The data set covers 14 crystals of three elements. For each of them the table gives the minimum direct gap, density, volume per atom and formation energy, calculated with BEEF-vdW in VASP 6.6.1.

| crystal | minimum direct gap (eV) | density (g/cm³) | volume per atom (Å³) | formation energy (eV/atom) |
|---|---|---|---|---|
| LiGaS2 (I-42d) | 3.00 | 2.86 | 20.41 | -1.1218 |
| ScCuS2 (I-42d) | 1.47 | 3.31 | 21.65 | -1.2347 |
| SrMg2As2 (P-3m1) | 1.56 | 3.69 | 25.75 | -0.9646 |
| Al5Sb2As3 (Imm2) | 0.97 | 3.81 | 26.26 | -0.3288 |
| GaCuS2 (I-42d) | 0.73 | 4.19 | 19.54 | -0.6363 |
| AgGaS2 (I-42d) | 1.08 | 4.43 | 22.63 | -0.5696 |
| HfSiSe4 (I4_1/amd) | 0.87 | 5.74 | 25.18 | -0.6621 |
| YGaO3 (cubic perovskite) | 3.46 | 6.04 | 11.35 | -2.4790 |
| ScAuTe2 (R-3m) | 0.77 | 6.07 | 33.97 | -0.7231 |
| ScAuSe2 (R-3m) | 1.37 | 6.10 | 27.22 | -1.0447 |
| LaGaO3 (cubic perovskite) | 3.43 | 7.04 | 12.11 | -2.6800 |
| LuNbO4 (I4_1/a) | 3.82 | 7.40 | 12.41 | -3.2106 |
| LuSbO4 (I4_1/a) | 2.22 | 7.89 | 12.66 | -2.3714 |
| ScAuO2 (R-3m) | 2.23 | 7.90 | 14.40 | -2.2846 |

I see a tendency for crystals with a larger minimum direct gap to have a lower formation energy, with some exceptions. AgGaS2 has a larger minimum direct gap than ScAuTe2 (1.08 eV against 0.77 eV), yet its formation energy is higher (-0.5696 eV/atom against -0.7231 eV/atom). Of all the crystals here, LuNbO4 has the largest minimum direct gap (3.82 eV) and GaCuS2 the smallest minimum direct gap (0.73 eV). Of the crystals in the table, 5 contain oxygen. Their mean minimum direct gap is 3.03 eV, while the others average 1.31 eV.